The table lists the minimum optical phonon frequency and lattice parameter a of 13 crystals of space group I-42m that contain sulfur, calculated at the PET-OMat-S level with UPET.

| crystal | min. optical phonon at Γ (cm⁻¹) | a (Å) |
|---|---|---|
| Li3PS4 | 103.44 | 5.5579 |
| ZnAu2SnS4 | -30.58 | 5.6383 |
| Li2Cu2SnS4 | 61.10 | 5.8709 |
| Mg2AlCuS4 | 90.85 | 5.5146 |
| Mg2InCuS4 | 79.52 | 5.6527 |
| HfTi3S8 | -97.26 | 6.0036 |
| Cu2ZnSnS4 | 73.21 | 5.4548 |
| Li2Cu2MoS4 | 76.74 | 5.6628 |
| InCd2CuS4 | 61.15 | 5.7394 |
| TiCdCu2S4 | 61.40 | 5.5312 |
| AlAgHg2S4 | 29.38 | 5.8686 |
| Li2Cu2WS4 | 67.43 | 5.7015 |
| HfNb3S8 | -77.38 | 6.0980 |

The largest lattice parameter a in the table, 6.0980 Å, belongs to HfNb3S8, and the smallest, 5.4548 Å, to Cu2ZnSnS4. The lattice parameter a generally runs counter to the minimum optical phonon frequency, being smaller in crystals whose minimum optical phonon frequency is higher. One departure from the trend concerns Li3PS4 and Cu2ZnSnS4: the minimum optical phonon frequency of Li3PS4 is higher (103.44 cm⁻¹ versus 73.21 cm⁻¹), yet its lattice parameter a (5.5579 Å) is larger than that of Cu2ZnSnS4 (5.4548 Å). Imaginary phonon frequencies are listed in the table as negative values. A structure that exhibits them cannot be regarded as stable in its present form.